This section records the work function and density of states near the Fermi level calculated for 13 films that contain molybdenum. All values came from PBE calculations carried out in VASP. The structures used here had previously been relaxed with PBEsol.

| crystal | crystal structure | film | work function (eV) | DOS within 0.2 eV of the Fermi level (states/eV per atom) |
|---|---|---|---|---|
| WMo3N2(100) | Imm2 | 8.4 Å | 3.999 | 0.63 |
| ZrMoTe8(100) | P422 | 19.4 Å | 4.814 | 0.58 |
| ZrMoP2(11-20) | P-6m2 | 9.9 Å | 3.924 | 0.62 |
| NbMo5(010) | Cmmm | 8.9 Å | 4.527 | 0.87 |
| Co3Mo(111) | Cu3Au type | 4.1 Å | 4.947 | 1.29 |
| MoN(110) | I4/mmm | 8.0 Å | 3.724 | 0.51 |
| MoC(11-20) | WC type | 8.7 Å | 4.239 | 0.46 |
| TiMoN(110) | I4_1md | 4.4 Å | 3.635 | 1.02 |
| WMo(100) | Cmmm | 4.7 Å | 4.121 | 1.98 |
| Ni2Mo(001) | Immm | 15.2 Å | 5.108 | 0.96 |
| W2MoSi5Ge(100) | – | 12 Å, Ge at the surface | 4.576 | 0.36 |
| NbMoN2(11-20) | P-6m2 | 5.8 Å | 4.199 | 0.55 |
| HfMoCN(11-20) | P3m1 | 8.9 Å | 4.006 | 0.58 |

No crystal in the table exceeded WMo(100) in density of states near the Fermi level (1.98 states/eV per atom), and none fell below W2MoSi5Ge(100) (0.36 states/eV per atom). The work function and the density of states near the Fermi level did not appear to be related in any clear way for these crystals.